The following table holds density, formation energy and volume per atom of 12 crystals that contain phosphorus, as computed with rVV10 in the unnamed code. The column of mean atomic mass comes from the chemical formula alone.

| crystal | density (g/cm³) | formation energy (eV/atom) | volume per atom (Å³) | mean atomic mass (u) |
|---|---|---|---|---|
| Bi5PTe3Se3 (P3m1) | 7.4 | -0.2311 | 31.791 | 141.30 |
| AsPTe3 (C2/m) | 5.7 | 0.0995 | 28.460 | 97.74 |
| InSnPBr (R3m) | 5.1 | -0.3911 | 27.980 | 86.10 |
| As3PSe6 (Pm) | 4.9 | -0.0729 | 24.488 | 72.96 |
| Mn2PI (P3m1) | 4.6 | -0.0984 | 24.252 | 66.94 |
| YSnPBr (R3m) | 4.6 | -1.0104 | 28.878 | 79.62 |
| InB2PN2 (Amm2) | 3.8 | 0.0086 | 14.421 | 32.57 |
| VGe2PS5 (P3m1) | 3.7 | -0.4080 | 19.524 | 43.05 |
| GaBPN (Amm2) | 3.2 | 0.1922 | 16.341 | 31.38 |
| GePS3 (Pc) | 2.9 | -0.3835 | 22.950 | 39.96 |
| AlB3P4 (C2/m) | 2.2 | -0.0080 | 16.970 | 22.91 |
| AlBPN (P-6m2) | 2.1 | -0.5369 | 16.161 | 20.69 |

For this set, knowing the formation energy tells us little about the volume per atom. For the formation energy, GaBPN leads the table with 0.1922 eV/atom, and YSnPBr comes last with -1.0104 eV/atom. Calculations of this kind leave open whether every crystal here can be made. Some of them exist only on paper.